11 crystals that contain hafnium are listed below with their band gap, volume per atom and density. All values were calculated with PBE+U in VASP.

```
crystal       structure  band gap (eV)  volume per atom (Å³)  density (g/cm³)
CsHfCuN2          P-4m2            0.5                  19.9             6.74
CsRbHf2Cu2N4      I-42m            0.5                  19.4             6.51
HfTiS2O2           Cmmm            0.0                  15.9             5.61
Zr2HfTiO8          C222            3.2                  13.8             5.37
HfO2           P4_2/mnm            3.9                  12.7             9.19
Hf2TiSiO8         I-4m2            3.9                  11.7             6.61
BaHfAl2O6           R32            3.2                  11.1             6.98
Hf3SnO8           Pm-3m            0.5                  11.0             9.82
Hf3NbO8           Pm-3m            0.0                  10.8             9.71
Hf3TiO8           Pm-3m            2.2                  10.6             9.28
HfB2             P6/mmm            0.0                   9.9            11.14
```

Where the density is higher, the volume per atom is usually smaller. CsHfCuN2 has a higher density than Zr2HfTiO8 (6.74 g/cm³ against 5.37 g/cm³). Its volume per atom is nevertheless larger: 19.9 Å³ against 13.8 Å³. Why CsHfCuN2 is denser than Zr2HfTiO8 despite more volume per atom: its atoms are heavier on average (80.59 u against 44.73 u). Hf3SnO8 and Hf3TiO8 also go against the tendency. The density of Hf3SnO8 is higher (9.82 g/cm³ vs. 9.28 g/cm³), but its volume per atom (11.0 Å³) is larger than that of Hf3TiO8 (10.6 Å³). Hf3SnO8 takes more room per atom than Hf3TiO8 and is still denser. Its atoms average 65.18 u, those of Hf3TiO8 59.28 u, and this settles it. Of the listed crystals, 8 contain oxygen. Their mean volume per atom is 12.2 Å³, against 16.4 Å³ for the remainder. CsRbHf2Cu2N4 and Hf2TiSiO8 have nearly the same density (6.51 g/cm³ and 6.61 g/cm³) but clearly different volume per atom (19.4 Å³ and 11.7 Å³). CsHfCuN2 has the largest volume per atom in the table (19.9 Å³), and HfB2 has the smallest volume per atom (9.9 Å³).